Crystals that contain nitrogen, computed band gap and electronic permittivity

Calculations with r2SCAN+D3(BJ) in the unnamed code gave band gap and electronic permittivity for 10 crystals that contain nitrogen. The results are listed below. The structures used here come from a relaxation with PBEsol. That step came first.

| crystal | structure | band gap (eV) | electronic relative permittivity |
|---|---|---|---|
| Sc3InN4 | R-3m | 1.04 | 8.653 |
| Hf3N4 | Fd-3m | 1.27 | 8.026 |
| Ge3N4 | I-43d | 2.35 | 5.346 |
| Ge3N4 | P6_3/m | 2.60 | 4.806 |
| Ge3N4 | Fd-3m | 2.66 | 6.357 |
| Ge2SiN4 | I-42d | 3.11 | 4.992 |
| HfSi3Ge2N8 | Pm | 3.15 | 4.782 |
| Si3N4 | Fd-3m | 4.01 | 4.917 |
| Si5GeN8 | I-4 | 4.23 | 4.530 |
| Si3N4 | I-43d | 4.72 | 4.386 |

Sorted by electronic permittivity, the crystals show a mostly falling band gap. A crystal with a higher electronic permittivity usually has a smaller band gap. Ge2SiN4 and Ge3N4 (P6_3/m) break the trend. The electronic permittivity is higher for Ge2SiN4 (4.992) than for Ge3N4 (P6_3/m) (4.806). The band gap is larger for Ge2SiN4 (3.11 eV) than for Ge3N4 (P6_3/m) (2.60 eV). Si3N4 (I-43d) has the largest band gap in the table, 4.72 eV. The smallest band gap belongs to Sc3InN4, with 1.04 eV. Split the table by whether the crystals contain silicon. The 5 that do have a mean band gap of 3.84 eV. The others have a mean of 1.98 eV.